## Mean nearest-neighbour distance, Fermi velocity and density of states near the Fermi level of crystals that contain niobium

Calculations with PBE in VASP give the mean nearest-neighbour distance, Fermi velocity and density of states near the Fermi level of the 9 crystals that contain niobium listed in the table below. The mean atomic mass needs no calculation of this kind, since the formula determines it.

```
crystal,structure,mean nearest-neighbour distance (Å),mean Fermi velocity (×10⁵ m/s),DOS within 0.2 eV of the Fermi level (states/eV per atom),mean atomic mass (u)
Nb2N,CdI2 type,2.1711,6.068,0.39,66.6
TiNbGe2,Pmm2,2.7436,5.129,0.52,71.5
ZrNbSi2,R-3m,2.6097,3.743,0.57,60.1
TaNbC2,Pmm2,2.2716,3.411,0.84,74.5
NbIr,Pmma,2.7775,4.093,1.01,142.6
MgNb,CsCl type,2.9042,3.330,1.15,58.6
LuTiNbAl,Pmm2,2.9097,2.399,1.16,85.7
TaNb3,Fm-3m,2.8672,5.219,1.51,114.9
NbMo3,Cu3Au type,2.8665,3.578,1.59,95.2
```

The mean nearest-neighbour distance spans a range from 2.1711 Å for Nb2N up to 2.9097 Å for LuTiNbAl. A higher density of states near the Fermi level mostly goes together with a larger mean nearest-neighbour distance in this table, although some crystals depart from this.

One departure from the rule is found in TaNbC2, whose density of states near the Fermi level of 0.84 states/eV per atom is higher than the 0.52 states/eV per atom of TiNbGe2, while its mean nearest-neighbour distance of 2.2716 Å is smaller than the 2.7436 Å of TiNbGe2. Another departure concerns NbMo3 and MgNb. Although NbMo3 has the higher density of states near the Fermi level of the two, 1.59 states/eV per atom as opposed to 1.15 states/eV per atom, it shows the smaller mean nearest-neighbour distance: 2.8665 Å against 2.9042 Å for MgNb.